12 films with (110) faces, each with its surface energy and mean nearest-neighbour distance. The numbers come from my SevenNet-0 calculations in SevenNet.

| crystal | crystal structure | film | surface energy (J/m²) | mean nearest-neighbour distance (Å) |
|---|---|---|---|---|
| Cd2As2O7(110) | C2/m | 16.4 Å | 0.39 | 1.82 |
| BeNi(110) | CsCl type | 3.7 Å | 2.24 | 2.15 |
| ZrHfN2(110) | P4/mmm | 9.1 Å | 0.97 | 2.18 |
| MgGeP2(110) | I-42d | 4.1 Å | 0.54 | 2.33 |
| VFeCoSi(110) | F-43m | 4.0 Å | 2.07 | 2.33 |
| Al2RhRu(110) | P4/mmm | 10.6 Å | 2.15 | 2.51 |
| Mn2AlW(110) | Heusler | 8.3 Å | 2.31 | 2.51 |
| MnRhSb(110) | half-Heusler | 8.5 Å | 1.27 | 2.61 |
| Ir(110) | fcc | 8.2 Å | 2.98 | 2.67 |
| PbSe(110) | rock salt | 11.0 Å | 0.33 | 2.98 |
| YHg(110) | CsCl type | 15.6 Å | 0.62 | 3.20 |
| In(110) | bcc | 16.2 Å | 0.22 | 3.24 |

There is no obvious link between the surface energy and the mean nearest-neighbour distance in these data. Ir(110) has the highest surface energy in the table, 2.98 J/m². In(110) has the lowest, 0.22 J/m².